## Elastic constant C12, elastic constant C11 and volume per atom of crystals of three elements

The elastic constant C12, elastic constant C11 and volume per atom given here for 10 crystals of three elements came from PET-OMat-S calculations run in UPET.

```
crystal            C12 (GPa)  C11 (GPa)  volume per atom (Å³)
Al4As3P (R3m)             44     132.36                 22.85
LaScO3 (P-3m1)           181     147.96                 14.00
HfTa3C4 (Pm-3m)          123     623.27                 11.50
CrFeN2 (P-4m2)           160     269.66                  9.92
ReTeS (F-43m)             50     115.79                 21.77
Lu4Se3S (Pm-3m)           14     194.18                 21.63
Ta3Nb5P8 (P3m1)          120     274.47                 16.11
Ti5Al4Cu (P4/mmm)         73     165.26                 15.84
TiPt6Si2 (P-6)           200     261.98                 15.19
TiVC (P3m1)              100     363.77                 11.98
```

The elastic constant C12 was highest for TiPt6Si2 and lowest for Lu4Se3S, with values of 200 GPa and 14 GPa. A higher elastic constant C12 tended to go with a smaller volume per atom in this table. TiPt6Si2 and HfTa3C4 did not fit this. The elastic constant C12 of TiPt6Si2 was higher (200 GPa against 123 GPa), but its volume per atom, 15.19 Å³, was larger than the 11.50 Å³ of HfTa3C4.